This table gives mean nearest-neighbour distance, effective electron mass and static permittivity for 7 crystals of space group P-3m1. Calculations done in VASP at the PBE+D3(BJ) level.

```
crystal	mean nearest-neighbour distance (Å)	electron mass (mₑ)	static relative permittivity
MgB2F8	1.458	0.64	4
Pd3P2S8	2.111	1.08	8
ZrMo2O8	1.792	0.84	12
WSeS	2.452	0.50	13
PtSn2S6	2.517	0.42	16
ZrSn2S6	2.573	0.65	22
ZrHf2S6	2.543	0.60	33
```

Largest value of static permittivity is for ZrHf2S6 (33). Smallest is for MgB2F8 (4). Crystals with a larger mean nearest-neighbour distance mostly have a higher static permittivity too. Not without exceptions. Compare Pd3P2S8 and ZrMo2O8. Pd3P2S8 has the larger mean nearest-neighbour distance, 2.111 Å against 1.792 Å. But its static permittivity is lower, 8 against 12. PtSn2S6 and ZrHf2S6 barely differ in mean nearest-neighbour distance (2.517 Å, 2.543 Å). In static permittivity they are well apart (16, 33).